**Calculated electron affinity and ionisation energy of films that contain magnesium**

All values below come from r2SCAN calculations in VASP and give the electron affinity and ionisation energy of 12 films that contain magnesium. A prior relaxation with PBE supplies the structures used here.

| crystal | crystal structure | film | electron affinity (eV) | ionisation energy (eV) |
|---|---|---|---|---|
| MgZn2HgO4(11-20) | P3m1 | 6.7 Å | 4.7 | 5.934 |
| Mg2As2O7(110) | C2/m | 15.5 Å | 4.3 | 7.993 |
| Mg2Pb(110) | antifluorite | 14.7 Å | 3.7 | 3.716 |
| Mg4ZnS5(100) | C2/m | 21.2 Å | 3.5 | 5.203 |
| MgZnO2(11-20) | R3m | 9.8 Å | 3.5 | 5.773 |
| MgO(001) | Pm-3n | 9.4 Å | 3.4 | 4.471 |
| MgZn4S5(11-20) | – | 8 Å, S at the surface | 3.3 | 6.451 |
| MgTe(11-20) | wurtzite | 9.2 Å | 2.9 | 6.219 |
| Mg3Zn2O5(110) | I4/mmm | 6.4 Å | 2.6 | 5.243 |
| MgS(001) | rock salt | 7.8 Å | 2.4 | 5.839 |
| LiMgH3(11-20) | R3c | 7.4 Å | 2.2 | 5.647 |
| Sr2MgWO6(100) | I4/m | 5.6 Å | 2.1 | 5.050 |

The electron affinity ranges from 2.1 eV for Sr2MgWO6(100) to 4.7 eV for MgZn2HgO4(11-20). The ionisation energy and the electron affinity show no clear relation here.